**Mean nearest-neighbour distance and density of crystals that contain sulfur**

Values of mean nearest-neighbour distance and density for 20 crystals that contain sulfur are given below. They were calculated with VASP at the PBEsol level.

| crystal | structure | mean nearest-neighbour distance (Å) | density (g/cm³) |
|---|---|---|---|
| Na3PSe2S2 | Fmm2 | 2.386 | 3.0 |
| NaVS2 | R3m | 2.521 | 3.2 |
| BaCaS2 | R-3m | 2.950 | 3.7 |
| Sr3Ga2S6 | I4/mmm | 2.498 | 3.8 |
| RbLaTi2S6 | P4/mmm | 2.539 | 4.0 |
| Ba3SrS4 | Pm-3m | 3.128 | 4.3 |
| CsLaS2 | R-3m | 3.041 | 4.4 |
| GeSnSeS3 | C2/m | 2.477 | 4.6 |
| BaNiS3 | P6_3/mmc | 2.458 | 4.8 |
| Ge6TeS5 | Cm | 2.547 | 4.8 |
| Zn3CdS2O2 | Amm2 | 2.085 | 4.9 |
| Li2In4Bi2SeS3 | C2 | 2.542 | 5.4 |
| Cu4Hg2GeSnS8 | Amm2 | 2.320 | 5.7 |
| HfTi2Pb3S9 | Cmmm | 2.468 | 5.9 |
| CrTlS2 | R-3m | 2.500 | 6.3 |
| Cd3Hg3Te3Se2S | Cm | 2.639 | 6.8 |
| CuHgSeS | P3m1 | 2.377 | 7.0 |
| Cd2Hg6SeS7 | Cm | 2.548 | 7.0 |
| CdHg4S5 | R3m | 2.543 | 7.0 |
| Pt3Te2Se2S2 | P1 | 2.505 | 9.7 |

We find no clear trend of the density with the mean nearest-neighbour distance in this set. Compare NaVS2 (mean nearest-neighbour distance 2.521 Å, density 3.2 g/cm³) with CrTlS2 (mean nearest-neighbour distance 2.500 Å, density 6.3 g/cm³). The mean nearest-neighbour distances are close, the densities clearly differ. For Ba3SrS4 the mean nearest-neighbour distance is 3.128 Å, the largest value here. For Zn3CdS2O2 it is 2.085 Å, the smallest value.